For 12 films with (110) faces, the mean nearest-neighbour distance, surface energy, band gap and electron affinity were calculated with LDA using VASP. The results are given in the table below.

```
crystal        crystal structure    film  mean nearest-neighbour distance (Å)  surface energy (J/m²)  band gap (eV)  electron affinity (eV)
Mg2Ge(110)          antifluorite   9.0 Å                                 2.69                    0.9            0.2                     3.7
GaSb(110)            zinc blende   8.6 Å                                 2.61                    0.7            0.5                     4.2
SnSeS(110)                I4_1md  10.6 Å                                 2.56                    0.4            0.5                     5.5
AgInTe2(110)               I-42d   6.7 Å                                 2.70                    0.4            0.7                     4.7
AlP(110)             zinc blende   7.8 Å                                 2.32                    1.1            1.3                     4.6
PbSe(110)              rock salt   4.4 Å                                 2.79                    0.4            1.4                     3.5
ZnTe(110)            zinc blende   8.5 Å                                 2.56                    0.4            1.8                     3.5
GaCuSe2(110)               I-42d   3.9 Å                                 2.32                    0.5            1.9                     3.9
TiO2(110)               I4_1/amd   6.6 Å                                 1.83                    1.6            2.2                     4.6
BN(110)              zinc blende   5.1 Å                                 1.47                    3.4            2.4                     4.3
In2Si2O7(110)               C2/m  15.4 Å                                 1.71                    1.1            2.4                     5.2
Ta2O5(110)                  Cmmm   3.7 Å                                 1.88                    0.8            2.8                     4.2
```

Among these crystals, the band gap reached its maximum of 2.8 eV for Ta2O5(110) and its minimum of 0.2 eV for Mg2Ge(110). The band gap tended to be smaller where the mean nearest-neighbour distance was larger, with some exceptions. The trend was broken by PbSe(110) and SnSeS(110): although the mean nearest-neighbour distance was larger for PbSe(110) (2.79 Å) than for SnSeS(110) (2.56 Å), the band gap of PbSe(110) was larger, at 1.4 eV against 0.5 eV.